### Bulk modulus, elastic constant C44 and elastic constant C11, crystals of space group P-6m2

Bulk modulus, elastic constant C44 and elastic constant C11 of 7 crystals of space group P-6m2, from PBE calculations in VASP.

| crystal | bulk modulus (GPa) | C44 (GPa) | C11 (GPa) |
|---|---|---|---|
| HfNbC2 | 263.0 | 145.35 | 471 |
| Zr2TaNbN4 | 281.7 | 128.68 | 517 |
| Ca3Se2S | 49.5 | 26.47 | 89 |
| Sr3Se2S | 42.7 | 25.27 | 74 |
| Ba3Se2S | 36.6 | 21.20 | 59 |
| Al4P2S3 | 79.6 | 6.99 | 154 |
| Cs3Br2Cl | 10.7 | 5.91 | 15 |

Elastic constant C44 ranges from 5.91 GPa for Cs3Br2Cl to 145.35 GPa for HfNbC2. On the whole, the higher the elastic constant C11, the higher the elastic constant C44.

An exception is Al4P2S3: its elastic constant C11 is higher than that of Sr3Se2S (154 GPa against 74 GPa), yet its elastic constant C44 is lower (6.99 GPa against 25.27 GPa). In Ca3Se2S 26.47 GPa, Sr3Se2S 25.27 GPa, Ba3Se2S 21.20 GPa, one element moves down its group and elastic constant C44 falls at each step. The 4 crystals that contain sulfur have a mean elastic constant C44 of 19.98 GPa, the others 93.31 GPa.